### Table of mean nearest-neighbour distance, layer spacing and interlayer binding energy for sheets that contain selenium

For 10 sheets that contain selenium, the mean nearest-neighbour distance, layer spacing and interlayer binding energy were calculated with SevenNet-l3i5+D3(BJ) in SevenNet. The results follow.

| crystal | form | mean nearest-neighbour distance (Å) | layer spacing (Å) | binding energy of the two layers (J/m²) |
|---|---|---|---|---|
| GeSeS | turned 180°, Se over S | 2.4771 | 6.41 | 0.225 |
| MoSe2 | parallel, Se over Se | 2.5316 | 6.70 | 0.427 |
| BiSbSe3 | parallel, Se over a deeper Se | 2.8649 | 9.35 | 0.397 |
| Bi2TeSe2 | parallel, Se over Se | 2.9444 | 10.97 | 0.216 |
| In2TeSe | parallel, Se over a hollow | 2.7616 | 8.75 | 0.253 |
| MoSeS | parallel, S over a hollow | 2.4503 | 6.10 | 0.516 |
| Sb2Te2Se | turned 180°, Se over Te | 2.9436 | 11.13 | 0.210 |
| Bi2Se3 | parallel, Se over Se | 2.9009 | 10.67 | 0.204 |
| HfSe2 | parallel, Se over a deeper Se | 2.6711 | 6.16 | 0.399 |
| BiSbTe2Se | parallel, Te over Se | 3.0128 | 9.94 | 0.413 |

A higher interlayer binding energy generally goes with a smaller layer spacing. The trend does not hold for BiSbTe2Se against GeSeS. Although BiSbTe2Se has a higher interlayer binding energy, 0.413 J/m² compared with 0.225 J/m², its layer spacing of 9.94 Å is larger than the 6.41 Å of GeSeS.

MoSe2 and HfSe2 form a further exception. Although MoSe2 has a higher interlayer binding energy (0.427 J/m², compared with 0.399 J/m² for HfSe2), its layer spacing is larger: 6.70 Å, compared with 6.16 Å. BiSbSe3 and HfSe2 have nearly the same interlayer binding energy, 0.397 J/m² and 0.399 J/m², but clearly different layer spacings, 9.35 Å and 6.16 Å. No crystal in the table exceeds the interlayer binding energy of MoSeS, which is 0.516 J/m². None falls below that of Bi2Se3, which is 0.204 J/m².